The table lists ionisation energy, electron affinity and minimum direct gap for 8 films that contain strontium. All values were calculated with PBEsol in CP2K 2026.2. These calculations start from structures relaxed with r2SCAN.

| crystal | crystal structure | film | ionisation energy (eV) | electron affinity (eV) | minimum direct gap (eV) |
|---|---|---|---|---|---|
| BaSrO2(11-20) | P-6m2 | 7.3 Å | 2.0 | 0.8 | 1.247 |
| Sr3CrN3(0001) | P6_3/m | 10.4 Å | 2.4 | 2.1 | 0.347 |
| SrCaSb(100) | I4/mmm | 4.8 Å | 2.4 | 2.1 | 0.347 |
| Sr2MgWO6(100) | I4/m | 5.5 Å | 4.9 | 2.2 | 2.800 |
| RbSrCO3F(11-20) | P-6m2 | 13.2 Å | 5.2 | 1.6 | 3.633 |
| Sr2HfSiO6(110) | Fm-3m | 8.2 Å | 5.3 | 4.0 | 1.276 |
| Sr2TaGaO6(100) | I4/m | 8.3 Å | 5.8 | 2.8 | 3.037 |
| Sr2ZrTiO6(100) | I4/m | 8.4 Å | 6.2 | 3.3 | 2.899 |

There is a tendency here. A higher ionisation energy mostly means a larger electron affinity. Compare RbSrCO3F(11-20) with Sr3CrN3(0001). RbSrCO3F(11-20) has the higher ionisation energy: 5.2 eV against 2.4 eV. Its electron affinity is smaller, though: 1.6 eV against 2.1 eV. Compare RbSrCO3F(11-20) and Sr2HfSiO6(110). The ionisation energy is almost equal (5.2 eV, 5.3 eV). The electron affinity is not (1.6 eV, 4.0 eV).